This table gives the band gap and effective electron mass of 11 crystals of three elements as calculated with vdW-DF-C09 in SIESTA 5.4.2. Structural relaxation was not part of these runs. It had been done before, with PBE.

```
crystal           band gap (eV)  electron mass (mₑ)
Ga5As3P2 (I-4m2)          0.609               0.042
Hf3TiS8 (P-4m2)           0.330               0.171
AlGaS3 (C2/m)             1.354               0.192
MgZn3O4 (P3m1)            1.166               0.199
MgZn2O3 (P3m1)            1.299               0.216
Mg3CdO4 (C2/m)            2.193               0.270
ZrHf3S8 (P-4m2)           0.605               0.470
ZrSi3O8 (R3m)             4.646               0.725
YNbO4 (Cmmm)              2.096               0.833
Si3SnO8 (R3m)             2.956               0.881
MgCr2O4 (Cmcm)            1.377               2.106
```

The largest effective electron mass in this set belongs to MgCr2O4 (2.106 mₑ) and the smallest to Ga5As3P2 (0.042 mₑ). In most pairs of crystals, the one with the larger band gap also has the larger effective electron mass.

The tendency does not hold for AlGaS3 compared with ZrHf3S8. With 1.354 eV its band gap is larger than the 0.605 eV of ZrHf3S8, while its effective electron mass of 0.192 mₑ is smaller than 0.470 mₑ. A mean effective electron mass of 0.747 mₑ is found for the 7 crystals that contain oxygen, compared with 0.219 mₑ for all others. AlGaS3 and MgCr2O4 sit almost level in band gap (1.354 eV and 1.377 eV), while their effective electron mass values, 0.192 mₑ and 2.106 mₑ, are well apart.